Using PBE in SIESTA 5.4.2, we calculated the formation energy, lattice parameter a and density of 8 crystals of space group Fmmm that contain molybdenum, and the results are collected in the table below. Unlike the other columns, the mean atomic mass was not calculated but simply read off the chemical formula.

```
crystal  formation energy (eV/atom)  a (Å)  mean atomic mass (u)  density (g/cm³)
W6Mo                          0.003   3.18                 171.3           17.584
W2Mo                          0.000   3.18                 154.5           15.925
Ta2Mo                        −0.068   3.25                 152.6           14.566
W2Mo3                        −0.003   3.17                 131.1           13.586
NbW2Mo2                      −0.040   3.20                 130.5           13.225
NbMo2                        −0.069   3.21                  94.9            9.522
VMo4                         −0.064   3.14                  86.9            9.377
W2MoSi6                      −0.384   4.57                  70.2            8.502
```

Every crystal holds the same place in the ranking by mean atomic mass as in the ranking by density. No crystal in the table has a density above that of W6Mo, which comes to 17.584 g/cm³, and none falls below that of W2MoSi6, at 8.502 g/cm³.